Computed outward shift of the neighbours, maximum shift of a host atom and defect formation energy for molybdenum vacancies

The table below lists the outward shift of the neighbours, maximum shift of a host atom and defect formation energy of 12 molybdenum vacancies, as calculated with PET-OMat-S+D3(BJ) in UPET.

| crystal | crystal structure | defect | mean outward shift of neighbours (Å) | max. shift of a host atom (Å) | defect formation energy (eV) |
|---|---|---|---|---|---|
| Li2Mo6P3Cl3 | Pm | Mo vacancy (site 2 of 6), cell of 27 atoms | -0.09 | 0.598 | 1.1 |
| Mo4TeSeS6 | Cm | Mo vacancy (site 4 of 4), cell of 23 atoms | -0.05 | 0.358 | 4.9 |
| W2Mo2TeS7 | P3m1 | Mo vacancy (site 1 of 2), cell of 35 atoms | 0.01 | 0.175 | 6.3 |
| WMoSeS3 | P3m1 | Mo vacancy (next to 3 S and 3 Se), cell of 35 atoms | -0.05 | 0.174 | 5.3 |
| MoSeS | Cm | Mo vacancy (site 2 of 3), cell of 26 atoms | -0.02 | 0.121 | 6.0 |
| WMoTeSe3 | P3m1 | Mo vacancy (next to 6 Se), cell of 35 atoms | -0.04 | 0.107 | 4.7 |
| Mo2Se3S | Imm2 | Mo vacancy (next to 2 S and 4 Se), cell of 23 atoms | -0.05 | 0.098 | 5.4 |
| W2Mo2SeS7 | P3m1 | Mo vacancy (site 1 of 2), cell of 35 atoms | 0.00 | 0.076 | 6.4 |
| WMo3Se2S6 | P-6m2 | Mo vacancy (site 2 of 2), cell of 35 atoms | 0.01 | 0.072 | 6.4 |
| W2Mo2Se7S | P3m1 | Mo vacancy (site 2 of 2), cell of 35 atoms | -0.07 | 0.070 | 4.8 |
| WMoS4 | P-6m2 | Mo vacancy, +3% biaxial strain in the (0001) plane, cell of 23 atoms | 0.01 | 0.039 | 6.6 |
| WMo3S8 | Pmm2 | Mo vacancy (site 3 of 3), cell of 23 atoms | -0.03 | 0.030 | 6.7 |

Where the defect formation energy is higher, the outward shift of the neighbours is usually larger too. One departure from the trend concerns the Mo vacancy in WMo3S8 and the Mo vacancy in W2Mo2TeS7. With a defect formation energy of 6.7 eV, the Mo vacancy in WMo3S8 lies above the Mo vacancy in W2Mo2TeS7 at 6.3 eV, but its outward shift of the neighbours, -0.03 Å, is smaller than that of the Mo vacancy in W2Mo2TeS7, 0.01 Å. The defects are neutral, and their energies refer to atoms exchanged with the pure elements.